**Lattice parameter c, Grüneisen parameter and elastic constant C44 in crystals of space group I-42d that contain tellurium**

The table lists lattice parameter c, Grüneisen parameter and elastic constant C44 for 11 crystals of space group I-42d that contain tellurium. All values were calculated with PBEsol in VASP.

| crystal | c (Å) | Grüneisen parameter at 300 K | C44 (GPa) |
|---|---|---|---|
| LiInTe2 | 12.592 | 0.5 | 14.91 |
| LiGaTe2 | 11.764 | 0.6 | 18.38 |
| LiAlTe2 | 11.754 | 0.6 | 18.46 |
| Mg2TeSe | 12.324 | 0.4 | 19.37 |
| Cd2TeSe | 12.569 | 0.5 | 21.21 |
| Mg2TeS | 11.942 | 0.4 | 22.02 |
| InCuTe2 | 12.395 | 0.9 | 28.51 |
| AlCuTe2 | 11.954 | 0.8 | 34.01 |
| GaCuTe2 | 11.960 | 0.9 | 35.50 |
| CuBTe2 | 10.681 | 1.1 | 57.67 |
| Be2TeSe | 10.735 | 0.8 | 58.04 |

58.04 GPa for Be2TeSe is the highest elastic constant C44 listed. The lowest is 14.91 GPa, for LiInTe2. The table shows a tendency: a higher elastic constant C44 goes mostly with a larger Grüneisen parameter. The tendency does not always hold. For Mg2TeS, the elastic constant C44 is higher than for LiGaTe2 (22.02 GPa against 18.38 GPa), and still its Grüneisen parameter is smaller (0.4 against 0.6). The same break shows for Mg2TeSe against LiInTe2. With the higher elastic constant C44, 19.37 GPa against 14.91 GPa, Mg2TeSe still has a Grüneisen parameter that is smaller, 0.4 against 0.5. Of the crystals listed, 3 contain lithium. For them the elastic constant C44 averages 17.25 GPa. The remaining crystals average 34.54 GPa. Only one element changes in the series LiAlTe2 18.46 GPa, LiGaTe2 18.38 GPa, LiInTe2 14.91 GPa. The elastic constant C44 falls at every step down the group.